Crystals that contain nitrogen: volume per atom, minimum optical phonon frequency and formation energy

Using SevenNet-l3i5 in SevenNet 0.13.0, volume per atom, minimum optical phonon frequency and formation energy were calculated for 8 crystals that contain nitrogen, and the table gives the results. The mean atomic mass is not a result of the calculations but follows directly from the formula.

| crystal | volume per atom (Å³) | min. optical phonon at Γ (cm⁻¹) | formation energy (eV/atom) | mean atomic mass (u) |
|---|---|---|---|---|
| TiWCN (R3m) | 10.17 | 106 | -0.668 | 64.43 |
| Zr2HfTi2N5 (R-3m) | 11.18 | 79 | -1.717 | 52.67 |
| Ta7WCN5 (Amm2) | 11.99 | 78 | -0.758 | 109.47 |
| Al2Ga4P3N3 (P3m1) | 15.79 | 54 | -0.350 | 38.98 |
| Zr2HfVN2 (Amm2) | 14.56 | 27 | -1.090 | 73.32 |
| ScGa3N4 (Pm-3m) | 10.38 | -32 | -0.476 | 38.77 |
| RuW3CN3 (P3m1) | 10.61 | -35 | -0.017 | 88.33 |
| In3BN4 (P3m1) | 13.61 | -355 | 0.215 | 51.41 |

At the top of the range, TiWCN reaches a minimum optical phonon frequency of 106 cm⁻¹. At the bottom stands In3BN4 with -355 cm⁻¹. Crystals with a higher minimum optical phonon frequency mostly have a lower formation energy, though not without exceptions.

Compare TiWCN with Zr2HfVN2: TiWCN has the higher minimum optical phonon frequency, 106 cm⁻¹ against 27 cm⁻¹, and still its formation energy (-0.668 eV/atom) is higher than that of Zr2HfVN2 (-1.090 eV/atom). For Zr2HfTi2N5 and Ta7WCN5, similar values of minimum optical phonon frequency, 79 cm⁻¹ and 78 cm⁻¹, come with distinct values of formation energy, -1.717 eV/atom and -0.758 eV/atom.

Negative values in the table of phonon frequencies are to be read as imaginary frequencies, and they show that the structure is not stable in this form.